Calculations with PBE in the unnamed plane-wave code provided the distance to the site's neighbours and gap between filled and empty levels of the 12 nitrogen-doped crystals collected in the following table.

| crystal | crystal structure | defect | mean distance to neighbours (Å) | gap between filled and empty levels (eV) |
|---|---|---|---|---|
| Ta2O5 | Cmmm | N-doped, +1.5% biaxial strain in the (001) plane, cell of 28 atoms | 1.973 | 1.07 |
| SnP2O7 | P-1 | N-doped, cell of 40 atoms | 1.625 | 1.04 |
| GaInO3 | R-3 | N-doped, cell of 40 atoms | 2.157 | 0.63 |
| TiO2 | P4_2/mnm | N-doped, cell of 24 atoms | 2.011 | 0.55 |
| YInO3 | R32 | N-doped, cell of 30 atoms | 2.298 | 0.53 |
| SrWO4 | I4_1/a | N-doped, cell of 24 atoms | 1.859 | 0.51 |
| Ga3As2P | Cm | N-doped, cell of 36 atoms | 2.087 | 0.11 |
| C | – | N-doped, sheet, cell of 54 atoms | 1.409 | 0.00 |
| TaNbC | C2/m | N-doped, +1.5% biaxial strain in the (11-20) plane, cell of 24 atoms | 2.208 | 0.00 |
| CdHg2Te2Se | P3m1 | N-doped, cell of 24 atoms | 2.231 | 0.00 |
| Al2CS | R3m | N-doped, −3.6% biaxial strain in the (0001) plane, cell of 28 atoms | 1.945 | 0.00 |
| SiC | P6_3mc | N-doped, cell of 32 atoms | 1.931 | 0.00 |

No evident connection between the gap between filled and empty levels and the distance to the site's neighbours can be discerned in these data. On average, the gap between filled and empty levels is 0.72 eV for the 6 crystals that contain oxygen and 0.02 eV for the others.